This table summarizes calculated values of distance to the site's neighbours and change in volume per atom for 19 point defects in crystals that contain sulfur. Each value comes from PBE+D3(BJ), as implemented in VASP.

| crystal | crystal structure | defect | mean distance to neighbours (Å) | change in volume (%) |
|---|---|---|---|---|
| ZrWSe2S2 | P3m1 | 12.5% Cl | 2.617 | 0.05 |
| Sn2Se3S | P3m1 | Nb-doped, cell of 24 atoms | 2.610 | −1.90 |
| ZrTiSn2S8 | P3m1 | Ga-doped, cell of 36 atoms | 2.473 | −2.32 |
| TiMoS4 | P-6m2 | V-doped, cell of 24 atoms | 2.363 | −0.85 |
| GaInS2 | R3m | Ge-doped, cell of 28 atoms | 2.542 | 0.91 |
| Mo4Te3Se2S3 | P3m1 | Fe-doped, cell of 36 atoms | 2.524 | −0.54 |
| TiSnS4 | P-3m1 | In-doped, cell of 24 atoms | 2.602 | 1.16 |
| Hf3Se2S4 | P-3m1 | 25% As | 2.792 | −0.36 |
| Sn4Se3S5 | P3m1 | 8.33% Bi | 2.834 | 0.59 |
| MoTeS | P6_3mc | 12.5% N | 2.003 | −1.21 |
| Ti2TeSe2S | P-3m1 | 8.33% P | 2.382 | −0.53 |
| WMo3TeS7 | P3m1 | V-doped, cell of 36 atoms | 2.495 | −0.56 |
| SnSeS | P3m1 | 12.5% Sb | 2.745 | 0.14 |
| ZrHfSe2S2 | P3m1 | Sb-doped, cell of 24 atoms | 2.946 | 0.19 |
| PtSnSe2S2 | Pm | Br-doped, cell of 24 atoms | 2.858 | 0.80 |
| MoS2 | P6_3/mmc | N-doped, cell of 24 atoms | 2.001 | −1.42 |
| W2Mo2Se5S3 | P3m1 | Sb-doped, cell of 36 atoms | 2.715 | 2.09 |
| Pt4Te4Se3S | P3m1 | 25% As | 2.539 | −2.99 |
| ReMo3Se4S4 | Pm | 25% Br | 2.855 | 4.69 |

The largest distance to the site's neighbours in the table belongs to Sb-doped ZrHfSe2S2 (2.946 Å), and the smallest to N-doped MoS2 (2.001 Å). Crystals with a larger change in volume per atom tend to have a larger distance to the site's neighbours as well. Among the departures from this tendency is Ge-doped GaInS2. Its change in volume per atom of 0.91 % exceeds the −0.36 % of Hf3Se2S4 with 25% As, whereas its distance to the site's neighbours (2.542 Å) is smaller than the 2.792 Å found for Hf3Se2S4 with 25% As. The 12 crystals that contain selenium have a mean distance to the site's neighbours of 2.701 Å, compared with 2.354 Å for the rest.